This table holds lattice parameters a of 11 crystals of space group P-4m2 that contain nitrogen. None of it is measured. I calculated everything with PBE in the unnamed plane-wave code. The mean atomic mass is not computed. I derived it from the formula.

| crystal | a (Å) | mean atomic mass (u) |
|---|---|---|
| In2SbN | 3.95 | 91.35 |
| Cd2Co3Cu3N2 | 3.89 | 62.03 |
| GaInN2 | 3.38 | 53.14 |
| V3Zn3Ga2N2 | 3.77 | 51.64 |
| V3Ga2Fe3N2 | 3.86 | 48.78 |
| V3Mn3Ga2N2 | 3.88 | 48.51 |
| Ga4P3N | 3.74 | 48.23 |
| YGaN2 | 3.50 | 46.66 |
| Al2GaInN4 | 3.24 | 36.82 |
| ScGaN2 | 3.34 | 35.67 |
| GaAlN2 | 3.17 | 31.18 |

The lattice parameter a ranges from 3.17 Å for GaAlN2 to 3.95 Å for In2SbN. The mean atomic mass and the lattice parameter a tend to rise together in this table. Compare GaInN2 and V3Mn3Ga2N2. The mean atomic mass of GaInN2 is higher (53.14 u against 48.51 u), but its lattice parameter a, 3.38 Å, is smaller than that of V3Mn3Ga2N2, 3.88 Å.